For 19 crystals of space group Cm we calculated the volume per atom and formation energy with PBEsol, running CP2K, and the results are summarised below.

| crystal | volume per atom (Å³) | formation energy (eV/atom) |
|---|---|---|
| HfSnC2 | 16.118 | 0.31 |
| Si4Ge4SnC | 20.283 | 0.22 |
| ZrSi4Ge4C | 19.668 | 0.20 |
| Si5Ge3Sn2 | 23.969 | 0.09 |
| Si9Ge2Sn | 21.939 | 0.06 |
| Al2BSbAs2 | 21.778 | 0.02 |
| Ga2AsN | 16.772 | −0.17 |
| AlIn4SbAs4 | 28.980 | −0.19 |
| Zn2PbTe2Se | 30.734 | −0.30 |
| Ti3TaAl8 | 15.786 | −0.39 |
| CoNi4Pt2RuSi8 | 12.946 | −0.60 |
| Al2AsN | 16.035 | −0.62 |
| NiPt3Si4 | 14.219 | −0.70 |
| Pt3IrSi4 | 14.740 | −0.76 |
| Hf8C3N3 | 13.438 | −1.38 |
| TiSiN2O | 13.049 | −1.80 |
| AlGaIn2O6 | 11.862 | −2.01 |
| HfTiN2 | 10.443 | −2.03 |
| ZrHfTi2O8 | 12.714 | −3.34 |

In most cases a crystal with a larger volume per atom also has a higher formation energy. Compare Zn2PbTe2Se and HfSnC2: 30.734 Å³ against 16.118 Å³ for the volume per atom, but −0.30 eV/atom against 0.31 eV/atom for the formation energy, so the formation energy of Zn2PbTe2Se is lower despite its larger volume per atom. Likewise, AlIn4SbAs4 has a larger volume per atom than ZrSi4Ge4C (28.980 Å³ and 19.668 Å³ respectively), although the formation energy of AlIn4SbAs4, −0.19 eV/atom, is lower than that of ZrSi4Ge4C, 0.20 eV/atom. The 3 crystals that contain oxygen have a mean volume per atom of 12.542 Å³, against 18.616 Å³ for the rest. The volume per atom hardly separates CoNi4Pt2RuSi8 (12.946 Å³) from ZrHfTi2O8 (12.714 Å³), yet their formation energies are −0.60 eV/atom and −3.34 eV/atom.